The table lists 15 crystals that contain lanthanum. For each one it gives the density, mean nearest-neighbour distance and formation energy. All values were calculated with PBEsol in Quantum ESPRESSO.

```json
[
  {"crystal": "La3Sc (Cu3Au type)", "density (g/cm³)": 6.09, "mean nearest-neighbour distance (Å)": 3.5440, "formation energy (eV/atom)": 0.028},
  {"crystal": "LaIn6 (P4/nbm)", "density (g/cm³)": 7.46, "mean nearest-neighbour distance (Å)": 2.9209, "formation energy (eV/atom)": -0.271},
  {"crystal": "LaAlPb (I4_1md)", "density (g/cm³)": 7.60, "mean nearest-neighbour distance (Å)": 2.9088, "formation energy (eV/atom)": -0.404},
  {"crystal": "La2ScGa9 (P-3m1)", "density (g/cm³)": 6.65, "mean nearest-neighbour distance (Å)": 2.9065, "formation energy (eV/atom)": -0.493},
  {"crystal": "LaCuPb (P6_3/mmc)", "density (g/cm³)": 9.16, "mean nearest-neighbour distance (Å)": 2.8921, "formation energy (eV/atom)": -0.417},
  {"crystal": "KLaHf2Se6 (P4/mmm)", "density (g/cm³)": 6.16, "mean nearest-neighbour distance (Å)": 2.7689, "formation energy (eV/atom)": -1.347},
  {"crystal": "LiLaGeP2 (Pmmm)", "density (g/cm³)": 4.94, "mean nearest-neighbour distance (Å)": 2.6049, "formation energy (eV/atom)": -0.782},
  {"crystal": "La2CuAgSe4 (Pma2)", "density (g/cm³)": 6.78, "mean nearest-neighbour distance (Å)": 2.6019, "formation energy (eV/atom)": -1.299},
  {"crystal": "La2CuAuSe4 (Pma2)", "density (g/cm³)": 7.60, "mean nearest-neighbour distance (Å)": 2.5988, "formation energy (eV/atom)": -1.297},
  {"crystal": "LaRh2Si2 (I4/mmm)", "density (g/cm³)": 7.77, "mean nearest-neighbour distance (Å)": 2.5546, "formation energy (eV/atom)": -1.113},
  {"crystal": "LaNi2P2 (I4/mmm)", "density (g/cm³)": 7.08, "mean nearest-neighbour distance (Å)": 2.4392, "formation energy (eV/atom)": -1.068},
  {"crystal": "La4MgP4O (P-43m)", "density (g/cm³)": 5.01, "mean nearest-neighbour distance (Å)": 2.4008, "formation energy (eV/atom)": -1.545},
  {"crystal": "La4Hf3O12 (R-3)", "density (g/cm³)": 8.36, "mean nearest-neighbour distance (Å)": 2.1308, "formation energy (eV/atom)": -3.608},
  {"crystal": "SrLa2FeO6 (R-3)", "density (g/cm³)": 6.32, "mean nearest-neighbour distance (Å)": 2.0424, "formation energy (eV/atom)": -2.678},
  {"crystal": "La2CdNiO6 (R-3)", "density (g/cm³)": 7.30, "mean nearest-neighbour distance (Å)": 2.0112, "formation energy (eV/atom)": -2.149}
]
```

Crystals with a higher formation energy mostly have a larger mean nearest-neighbour distance as well. The rule is not strict, though. The tendency does not hold for LaNi2P2 and KLaHf2Se6. With -1.068 eV/atom against -1.347 eV/atom, LaNi2P2 has the higher formation energy, but with 2.4392 Å against 2.7689 Å, its mean nearest-neighbour distance is smaller. At the top for formation energy stands La3Sc, with 0.028 eV/atom. At the bottom stands La4Hf3O12, with -3.608 eV/atom.